Band gap and density for a set of crystals of space group P4/mmm that contain hydrogen

The table lists the band gap and density of 8 crystals of space group P4/mmm that contain hydrogen, calculated with PBEsol in VASP 6.6.1.

| crystal | band gap (eV) | density (g/cm³) |
|---|---|---|
| CoNiH2 | 0.0 | 8.095 |
| MgInHC | 0.0 | 5.032 |
| MgGaHC | 0.0 | 4.225 |
| LiZnH2 | 0.0 | 3.450 |
| K2HI | 2.9 | 2.316 |
| K2HBr | 3.1 | 2.120 |
| K2HF | 3.9 | 2.050 |
| K2HCl | 3.5 | 1.713 |

Moving down the group in the series K2HF 3.9 eV, K2HCl 3.5 eV, K2HBr 3.1 eV, K2HI 2.9 eV, the band gap drops at each step. Where the band gap is larger, the density is usually lower. The tendency does not hold for K2HF and K2HCl. The band gap of K2HF is larger, 3.9 eV against 3.5 eV, but its density, 2.050 g/cm³, is higher than that of K2HCl, 1.713 g/cm³. The mean band gap is 3.4 eV among the 4 crystals that contain potassium and 0.0 eV among the others.